Below are 6 crystals of space group R3m. Their formation energy and Debye temperature come from PBE calculations carried out in VASP.

```
crystal     formation energy (eV/atom)  elastic Debye temperature (K)
Ga5SbAs2P2                      -0.295                            213
AlGa2In2P5                      -0.355                            369
Ga5As4P                         -0.355                            341
GaAlP2                          -0.525                            474
Zn3Ga2O6                        -1.586                            426
SrTiO3                          -3.163                            489
```

The highest formation energy belongs to Ga5SbAs2P2, at -0.295 eV/atom. The lowest belongs to SrTiO3, at -3.163 eV/atom. A higher formation energy tends to go with a lower Debye temperature in this table. GaAlP2 and Zn3Ga2O6 go against this tendency: GaAlP2 has the higher formation energy (-0.525 eV/atom against -1.586 eV/atom), yet its Debye temperature, 474 K, is higher than that of Zn3Ga2O6, 426 K.